**Results for crystals that contain aluminium: band gaps**

The table below lists the band gaps of 10 crystals that contain aluminium, as calculated with G0W0@PBEsol in VASP 6.6.1. Structural relaxation was carried out in advance with PBEsol, not with the method used for the values reported here. Unlike the other columns, the mean atomic mass derives from the chemical formula alone.

```
crystal             mean atomic mass (u)  band gap (eV)
AlInP2 (P3m1)                       50.9          2.070
SrLiAlF6 (P312)                     26.2         11.551
Al2Ga2As3P (P-4m2)                  56.1          1.663
ScAl2GaN4 (Pm)                      28.1          4.258
ScAlInN3 (I4mm)                     38.1          1.966
Al2BN3 (P3m1)                       17.8          4.478
AlCuW2O8 (P2)                       48.9          1.202
Al2GaInO6 (R3)                      33.5          5.168
AlGa4InP6 (R3)                      50.5          2.058
LiAlO2 (R-3m)                       16.5          9.287
```

At 11.551 eV, the band gap of SrLiAlF6 is the largest in this set. That of AlCuW2O8, at 1.202 eV, is the smallest. The band gap tends to decrease as the mean atomic mass increases. Crystals whose mean atomic mass is higher mostly show a smaller band gap. The tendency is not followed by AlInP2 and ScAlInN3. Here AlInP2 has the higher mean atomic mass, 50.9 u compared with 38.1 u, while its band gap of 2.070 eV is larger than the value of 1.966 eV for ScAlInN3. Separating the 3 crystals that contain phosphorus from the rest gives mean band gaps of 1.930 eV and 5.416 eV, respectively.